**Calculated densities of states near the Fermi level of crystals of two elements**

The table lists the densities of states near the Fermi level of 9 crystals of two elements, calculated with PBE+D3 in Quantum ESPRESSO. The geometries come from an earlier relaxation with PBEsol. Unlike the other columns, the mean atomic mass was not calculated but taken from the formula.

```
crystal	structure	DOS within 0.2 eV of the Fermi level (states/eV per atom)	mean atomic mass (u)
CuAu3	Cu3Au type	0.32	163.6
In7Bi	P-6m2	0.52	126.6
SnSb	Pmna	0.50	120.2
SnP	P-3m1	0.21	74.8
CaGe2	Cmmm	0.40	61.8
CaGe2	I4/mmm	0.41	61.8
Ge3C	P3m1	0.13	57.5
LaMg3	Fm-3m	0.48	53.0
LiMg2	P-3m1	0.44	18.5
```

The highest density of states near the Fermi level in the table belongs to In7Bi, at 0.52 states/eV per atom, and the lowest density of states near the Fermi level to Ge3C, at 0.13 states/eV per atom. In this table, the mean atomic mass and the density of states near the Fermi level show no clear relation.